This table gives calculated gap between filled and empty levels and distance to the site's neighbours for 8 selenium-doped crystals that contain sulfur. The method is PBE, and the program is GPAW 26.7.0.

```
crystal,crystal structure,defect,gap between filled and empty levels (eV),mean distance to neighbours (Å)
Pb2TeS,R-3m,"Se-doped, −1.5% biaxial strain in the (0001) plane, cell of 28 atoms",0.326,3.0892
Zn2TeS,R3m,"Se-doped, cell of 28 atoms",0.346,2.5357
ZrSO,P4/nmm,"Se-doped, cell of 24 atoms",0.759,2.9494
MoTeS,–,"Se-doped, sheet, cell of 36 atoms",1.051,2.5700
Ca2ZrHfS6,R3,"Se-doped, cell of 30 atoms",1.514,2.8373
Li2CdSnS4,Pmn2_1,"Se-doped, cell of 32 atoms",1.813,2.5776
MgZn5S6,P3m1,"Se-doped, cell of 36 atoms",2.078,2.4936
GaS,–,"Se-doped, sheet, cell of 36 atoms",2.285,2.4792
```

Crystals with a larger gap between filled and empty levels mostly have a smaller distance to the site's neighbours. Se-doped Ca2ZrHfS6 and Se-doped Zn2TeS go against the tendency. With 1.514 eV against 0.346 eV, the gap between filled and empty levels of Se-doped Ca2ZrHfS6 is larger, while its distance to the site's neighbours, 2.8373 Å, is larger than that of Se-doped Zn2TeS, 2.5357 Å.